Point defects in crystals that contain silicon: outward shift of the neighbours, maximum shift of a host atom, defect formation energy and gap between filled and empty levels

Using PBEsol in GPAW, we obtained the outward shift of the neighbours, maximum shift of a host atom, defect formation energy and gap between filled and empty levels of 11 point defects in crystals that contain silicon. The table shows them.

| crystal | crystal structure | defect | mean outward shift of neighbours (Å) | max. shift of a host atom (Å) | defect formation energy (eV) | gap between filled and empty levels (eV) |
|---|---|---|---|---|---|---|
| TiSiC2 | P6_3mc | Si-on-C antisite (next to 3 Si and 1 Ti), cell of 32 atoms | 0.308 | 0.717 | 2.48 | 0.02 |
| Si5Ge3 | Cmm2 | Ge vacancy (next to 1 Ge and 3 Si), cell of 31 atoms | -0.359 | 0.538 | 3.12 | 0.00 |
| Si3Ge | Cm | Si vacancy (site 7 of 9), cell of 23 atoms | -0.143 | 0.335 | 2.41 | 0.00 |
| Si3Ge4Sn | P-43m | Sn vacancy, cell of 31 atoms | -0.334 | 0.334 | 2.53 | 0.00 |
| NaAlSi2O6 | C2/c | Si vacancy, cell of 39 atoms | 0.042 | 0.277 | 15.18 | 0.06 |
| Si5Sn3 | Pmm2 | Si-on-Sn antisite (site 1 of 3), cell of 32 atoms | -0.166 | 0.169 | 0.22 | 0.00 |
| Si4Ge3Sn | Pmm2 | Ge-on-Sn antisite, cell of 32 atoms | -0.129 | 0.130 | -0.30 | 0.38 |
| SiGe5N8 | Pm | Si-on-Ge antisite (site 2 of 5), cell of 28 atoms | -0.084 | 0.093 | -2.39 | 2.40 |
| Si5GeN8 | Pm | N vacancy (site 8 of 8), cell of 27 atoms | -0.044 | 0.050 | 5.48 | 0.00 |
| SiGe4 | C2/m | Ge-on-Si antisite, cell of 30 atoms | 0.040 | 0.042 | -0.04 | 0.30 |
| SiGe | P3m1 | Si-on-Ge antisite (next to 3 Ge and 1 Si), cell of 32 atoms | -0.034 | 0.042 | -0.08 | 0.34 |

A trend links the two properties. When the defect formation energy is higher, the gap between filled and empty levels is usually smaller. Compare the Si vacancy in NaAlSi2O6 with the Si vacancy in Si3Ge. The defect formation energy of the Si vacancy in NaAlSi2O6 is higher, at 15.18 eV against 2.41 eV. But its gap between filled and empty levels is larger, at 0.06 eV against 0.00 eV. The Si-on-C antisite in TiSiC2 and the Si-on-Sn antisite in Si5Sn3 also break the trend. The Si-on-C antisite in TiSiC2 has the higher defect formation energy (2.48 eV vs. 0.22 eV), yet its gap between filled and empty levels is larger than that of the Si-on-Sn antisite in Si5Sn3 (0.02 eV vs. 0.00 eV). The defects are neutral, and their energies are given for exchange of atoms with the pure elements.